## Calculated density of states near the Fermi level and outward shift of the neighbours for silicon vacancies in crystals that contain germanium

What follows is a table of 12 silicon vacancies in crystals that contain germanium, each given with its density of states near the Fermi level and outward shift of the neighbours. None of these figures was measured: they come from calculations with r2SCAN, carried out in VASP.

```
crystal     crystal structure                                                           defect  DOS within 0.4 eV of the Fermi level (states/eV per atom)  mean outward shift of neighbours (Å)
W3MoSi7Ge                  Pm                       Si vacancy (site 2 of 7), cell of 23 atoms                                                      0.353                                 -0.02
Si2Ge3Sn                 P3m1                       Si vacancy (site 2 of 2), cell of 23 atoms                                                      0.177                                 -0.11
W2MoSi3Ge3                 Cm  Si vacancy (next to 3 Ge, 2 Mo, 2 Si and 3 W), cell of 26 atoms                                                      0.345                                 -0.02
W4Si7Ge                  Amm2                       Si vacancy (site 4 of 5), cell of 23 atoms                                                      0.320                                 -0.03
W2MoSi5Ge                  Cm  Si vacancy (next to 3 Ge, 1 Mo, 2 Si and 4 W), cell of 26 atoms                                                      0.356                                 -0.01
Si4GeC                   P3m1                       Si vacancy (site 2 of 4), cell of 23 atoms                                                      0.159                                  0.24
NbW2Si5Ge                  Cm                       Si vacancy (site 5 of 5), cell of 26 atoms                                                      0.330                                 -0.02
Si4GeC3                  Amm2                       Si vacancy (next to 3 C), cell of 31 atoms                                                      0.069                                  0.08
Li2Ga2SiGe              P-4m2                                     Si vacancy, cell of 23 atoms                                                      0.124                                  0.12
Si4GeSn3                 P3m1                       Si vacancy (site 3 of 4), cell of 31 atoms                                                      0.130                                 -0.56
SiGeSn                   P3m1             Si vacancy (next to 3 Ge and 1 Sn), cell of 23 atoms                                                      0.132                                 -0.04
W3Si5Ge                  Fmm2        Si vacancy (next to 3 Ge, 2 Si and 5 W), cell of 26 atoms                                                      0.328                                 -0.01
```

The largest outward shift of the neighbours in the table belongs to the Si vacancy in Si4GeC (0.24 Å), the smallest to the Si vacancy in Si4GeSn3 (-0.56 Å). No consistent connection between outward shift of the neighbours and density of states near the Fermi level can be read from these values.